**Calculated maximum atomic spin moment and band gap of crystals that contain oxygen**

Calculations with LDA+U in SIESTA supplied the maximum atomic spin moment and band gap shown below for 8 crystals that contain oxygen. Structural relaxation had been carried out earlier with PBE. The column of mean atomic mass is fixed by the formula of each crystal and is not a computed result.

\begin{tabular}{lrrrr}
\hline
crystal & structure & max. spin moment of an atom (μB) & band gap (eV) & mean atomic mass (u) \\
\hline
CoNiO3 & R3c & 1.7 & 0.000 & 33.12 \\
MnFeC2O6 & R-3 & 4.7 & 0.000 & 23.08 \\
Li2Mn3NiO8 & R-3m & 3.1 & 0.461 & 26.10 \\
MgCo7O8 & P3m1 & 2.7 & 0.624 & 35.30 \\
VAsO4 & Cmcm & 1.9 & 1.020 & 31.64 \\
LiCrO2 & C2/m & 2.8 & 2.529 & 22.73 \\
KCrO2 & C2/m & 2.9 & 2.530 & 30.77 \\
HfNiO3 & R-3 & 1.7 & 3.233 & 57.04 \\
\hline
\end{tabular}

Crystals with a higher mean atomic mass tend to have a smaller maximum atomic spin moment, although the relation is not strict. The tendency does not hold for Li2Mn3NiO8 and LiCrO2. With a mean atomic mass of 26.10 u, Li2Mn3NiO8 exceeds LiCrO2 (22.73 u), while its maximum atomic spin moment of 3.1 μB is larger than the 2.8 μB of LiCrO2. The 3 crystals that contain nickel have a mean maximum atomic spin moment of 2.2 μB, against 3.0 μB for the others.